Calculated effective electron mass and band gap for crystals that contain lead

For 13 crystals that contain lead, the effective electron mass and band gap were calculated with PBE using CP2K. The values are given below. The crystal structures had been relaxed beforehand with PBEsol, a different method from the one used here. Unlike the other columns, the mean atomic mass is taken from the formula rather than from the calculations.

```
crystal     structure  electron mass (mₑ)  mean atomic mass (u)  band gap (eV)
Ba3HfPb2O9       Amm2               0.166                    77          0.421
CdPb3Se4         R-3m               0.114                   131          0.297
PbZrO3           P4mm               0.314                    69          2.140
Si2PbN4        P2_1/m               0.425                    46          1.116
ZrHfPb2O6        Pmm2               0.310                    78          2.177
BaSn2PbO6        Amm2               0.226                    68          1.057
WPbO5              Pm               0.420                    67          0.431
Li2PbO3        Cmc2_1               0.465                    45          1.275
PbZrO3           Pnma               0.379                    69          2.619
ZrSnPb2O6          Cm               0.335                    72          2.446
Hg2Pb2SeS3       P3m1               0.134                   124          0.341
BaHf2PbO6        Pmm2               0.860                    80          3.641
SrPbF4           R-3m               0.585                    62          4.490
```

Of all entries, SrPbF4 has the largest band gap, at 4.490 eV, while CdPb3Se4 has the smallest band gap, at 0.297 eV. On the whole, band gap increases along with effective electron mass: where the effective electron mass is larger, the band gap is usually larger too.

An exception is found for WPbO5 and ZrHfPb2O6: WPbO5 has the larger effective electron mass of the two (0.420 mₑ against 0.310 mₑ), yet its band gap is smaller (0.431 eV against 2.177 eV). The same is seen when Si2PbN4 is compared with ZrSnPb2O6. Although the effective electron mass of Si2PbN4 is larger (0.425 mₑ vs. 0.335 mₑ), the band gap of Si2PbN4 is smaller, at 1.116 eV compared with 2.446 eV for ZrSnPb2O6.